For 8 crystals that contain arsenic, the table shows the mean nearest-neighbour distance and minimum direct gap. These were obtained from vdW-DF3-opt2 calculations in Quantum ESPRESSO.

```
crystal                mean nearest-neighbour distance (Å)  minimum direct gap (eV)
Al3Ga2InAs6 (P3m1)                                  2.4878                     0.17
ZnSiSbAs (I2_12_12_1)                               2.4789                     0.25
Ge2As2O (Cmc2_1)                                    2.0936                     0.71
BaCaLi2As2 (P-3m1)                                  2.8109                     0.88
Ga4AsP3 (P-43m)                                     2.3856                     1.12
KAs4IO6 (P6/mmm)                                    2.1009                     2.80
KAs4BrO6 (P6/mmm)                                   2.0910                     3.02
KAs4ClO6 (P6/mmm)                                   2.0862                     3.16
```

The mean nearest-neighbour distance and the minimum direct gap tend to move in opposite directions. Where the mean nearest-neighbour distance is larger, the minimum direct gap is mostly smaller. Compare BaCaLi2As2 with ZnSiSbAs. The mean nearest-neighbour distance is larger for BaCaLi2As2 (2.8109 Å) than for ZnSiSbAs (2.4789 Å). Still, the minimum direct gap of BaCaLi2As2 is larger, at 0.88 eV against 0.25 eV. Ge2As2O and KAs4BrO6 have nearly the same mean nearest-neighbour distance, 2.0936 Å and 2.0910 Å. Their minimum direct gap differs clearly, 0.71 eV against 3.02 eV.

A calculated crystal is not necessarily one that can be made. These calculations do not decide this. Some of the crystals here are known only on paper.